Here we compare 10 crystals that contain gallium in terms of their minimum direct gaps. The values were computed with LDA, using Quantum ESPRESSO 7.5. All structures were first relaxed with r2SCAN and then used as they were. The mean atomic mass column needs no calculation, since it is fixed by the formula of each crystal.

```
crystal,structure,minimum direct gap (eV),mean atomic mass (u)
GaHO2,Pmn2_1,3.34,26
GaHO2,P2_13,2.83,26
AlGa2BN4,Pm,2.97,29
Al5GaP6,P-4m2,1.45,33
Al3GaIn2N6,P3m1,0.79,39
AlGa2N3,Cm,2.58,35
MgAl2Ga2CdO8,Imm2,2.82,33
Ga2O3,R-3c,3.07,37
Al3GaIn2P6,P3m1,0.97,47
GaIn3P4,Pmm2,0.49,67
```

The minimum direct gap spans a range from 0.49 eV for GaIn3P4 to 3.34 eV for GaHO2 (Pmn2_1). There is a general tendency for the mean atomic mass to be lower where the minimum direct gap is larger.

A counterexample is provided by Ga2O3 and Al5GaP6. With a minimum direct gap of 3.07 eV, Ga2O3 lies above Al5GaP6 at 1.45 eV, but its mean atomic mass, at 37 u, is higher than the 33 u found for Al5GaP6. A useful split is between the 3 crystals that contain indium and the others. The mean minimum direct gap is 0.75 eV for the former and 2.72 eV for the latter.